### The work function and density of states near the Fermi level of films that contain molybdenum

Using VASP 6.6.1 at the r2SCAN+rVV10 level, we obtain the work function and density of states near the Fermi level for 6 films that contain molybdenum. The table below summarizes them. Before these calculations, we relax the crystal structures with PBEsol.

```
crystal,crystal structure,film,work function (eV),DOS within 0.2 eV of the Fermi level (states/eV per atom)
Ta3Mo3N4(110),P4mm,4.3 Å,3.55,0.847
CrMoCN(11-20),P3m1,5.6 Å,4.20,0.632
WMoN2(11-20),P-6m2,8.5 Å,4.50,0.437
AlMoB(001),Cmcm,7.7 Å,4.50,0.460
ReMoTe2S2(110),Imm2,5.0 Å,4.81,0.482
MoSi3C4(11-20),P3m1,7.7 Å,4.88,0.231
```

Among these crystals, MoSi3C4(11-20) has the largest work function, 4.88 eV, and Ta3Mo3N4(110) the smallest, 3.55 eV. The density of states near the Fermi level and the work function largely run against each other: where the density of states near the Fermi level is higher, the work function is usually smaller. One exception concerns ReMoTe2S2(110) and WMoN2(11-20): ReMoTe2S2(110) has the higher density of states near the Fermi level, 0.482 states/eV per atom compared with 0.437 states/eV per atom, but its work function, 4.81 eV, is larger than the 4.50 eV of WMoN2(11-20). Averaged over the 3 crystals that contain nitrogen, the work function is 4.08 eV. For the rest of the table it is 4.73 eV.